# The band gaps of crystals that contain sodium

This table collects calculated band gaps for 12 crystals that contain sodium. The calculations were carried out in VASP with r2SCAN+rVV10. The geometries come from an earlier relaxation with LDA. The column for mean atomic mass follows from the formula alone and did not need any calculation.

\begin{tabular}{lrr}
\hline
crystal & band gap (eV) & mean atomic mass (u) \\
\hline
NaLiTa2O6 (R3) & 5.1 & 49 \\
NaLiTaNbO6 (R3) & 4.6 & 40 \\
NaLiNb2O6 (R3) & 4.4 & 31 \\
NaLiTa2O6 (Cmmm) & 2.9 & 49 \\
NaTaO3 (P4/mbm) & 2.8 & 50 \\
RbNaPb2Cl6 (P4/mmm) & 2.0 & 74 \\
RbNaPb2I6 (P4/mmm) & 1.4 & 128 \\
NaMoS3 (cubic perovskite) & 0.0 & 43 \\
NaMoC3 (cubic perovskite) & 0.0 & 31 \\
NaMoO3 (cubic perovskite) & 0.0 & 33 \\
NaMoSe3 (cubic perovskite) & 0.0 & 71 \\
NaMoN3 (cubic perovskite) & 0.0 & 32 \\
\hline
\end{tabular}

In this table there is no clear relationship between the band gap and the mean atomic mass. If the table is split into the 4 crystals that contain lithium and the remainder, the mean band gap is 4.2 eV for the first group and 0.8 eV for the second.